**Point defects in crystals that contain germanium: defect formation energy, maximum shift of a host atom and outward shift of the neighbours**

The table below lists 8 point defects in crystals that contain germanium with their defect formation energy, maximum shift of a host atom and outward shift of the neighbours, all calculated with r2SCAN in the unnamed code.

\begin{tabular}{lrrrrr}
\hline
crystal & crystal structure & defect & defect formation energy (eV) & max. shift of a host atom (Å) & mean outward shift of neighbours (Å) \\
\hline
Si11Ge3 & Cm & Ge vacancy (site 2 of 3), cell of 55 atoms & 3.8 & 0.4 & -0.30 \\
SiGe7Sn2 & Cm & Ge vacancy (site 7 of 7), cell of 29 atoms & 3.0 & 0.3 & -0.27 \\
Mo3Si5Ge & Fmm2 & Mo vacancy (next to 1 Ge and 9 Si), cell of 26 atoms & 4.0 & 0.1 & -0.02 \\
SrNi2Ge & P6\_3/mmc & Sr vacancy, cell of 31 atoms & 2.8 & 0.2 & 0.00 \\
Hf3Ge3N8 & Imm2 & N vacancy (next to 3 Ge and 1 Hf), cell of 27 atoms & 2.0 & 0.2 & 0.03 \\
Ti4Si3Ge & P2/m & Ge-on-Si antisite (site 3 of 3), cell of 32 atoms & 0.1 & 0.1 & 0.04 \\
CuIrGeS4 & Imma & S vacancy (next to 1 Cu, 1 Ge and 2 Ir), cell of 27 atoms & 3.3 & 0.5 & 0.05 \\
Si3Ge4C & R3m & Si-on-C antisite, cell of 32 atoms & -2.8 & 0.3 & 0.26 \\
\hline
\end{tabular}

Crystals with a higher defect formation energy mostly have a smaller outward shift of the neighbours, although this is a tendency rather than a strict rule. An exception appears with the S vacancy in CuIrGeS4 and the Sr vacancy in SrNi2Ge. The outward shift of the neighbours of the S vacancy in CuIrGeS4 is larger (0.05 Å, against 0.00 Å for the Sr vacancy in SrNi2Ge), even though the S vacancy in CuIrGeS4 has the higher defect formation energy (3.3 eV, against 2.8 eV). Here the defects carry no charge, and any atom added or removed is exchanged with its pure element.